Listed here are 8 point defects in crystals that contain zirconium with their defect formation energy, density of states near the Fermi level, outward shift of the neighbours and maximum shift of a host atom, calculated at the PBEsol level using the unnamed code.

| crystal | crystal structure | defect | defect formation energy (eV) | DOS within 0.4 eV of the Fermi level (states/eV per atom) | mean outward shift of neighbours (Å) | max. shift of a host atom (Å) |
|---|---|---|---|---|---|---|
| Zr2Hf2TiN5 | R3m | Hf-on-Ti antisite, cell of 40 atoms | −0.06 | 0.3 | 0.035 | 0.0 |
| ZrVP | Pnma | V-on-P antisite, cell of 24 atoms | 4.93 | 0.6 | 0.031 | 0.1 |
| Zr5S8 | R-3m | S vacancy (4-fold site), cell of 25 atoms | 1.04 | 0.4 | 0.029 | 0.1 |
| Zr2Al3Au | R-3m | Al-on-Au antisite, cell of 48 atoms | 0.53 | 0.7 | 0.027 | 0.0 |
| Zr4O | R-3 | O vacancy (site 2 of 2), cell of 29 atoms | 0.05 | 0.8 | 0.004 | 0.0 |
| ZrTiSi4 | Amm2 | Si vacancy (site 3 of 4), cell of 53 atoms | 1.59 | 0.3 | −0.027 | 0.1 |
| ZrTaCu | I4mm | Ta-on-Zr antisite, cell of 27 atoms | 0.31 | 0.9 | −0.031 | 0.1 |
| Zr2HfTiSi4 | Pm | Hf vacancy, cell of 31 atoms | 3.90 | 0.4 | −0.062 | 0.1 |

Of the crystals in the table, the V-on-P antisite in ZrVP has the highest defect formation energy (4.93 eV) and the Hf-on-Ti antisite in Zr2Hf2TiN5 the lowest (−0.06 eV). Where one crystal has a higher defect formation energy than another, its maximum shift of a host atom is in most cases larger too. Compared with the Ta-on-Zr antisite in ZrTaCu, the Al-on-Au antisite in Zr2Al3Au has a higher defect formation energy, 0.53 eV against 0.31 eV. Its maximum shift of a host atom, however, is smaller: 0.0 Å for the Al-on-Au antisite in Zr2Al3Au and 0.1 Å for the Ta-on-Zr antisite in ZrTaCu.

Each defect is neutral, and its energy is stated for atoms exchanged with the pure elements.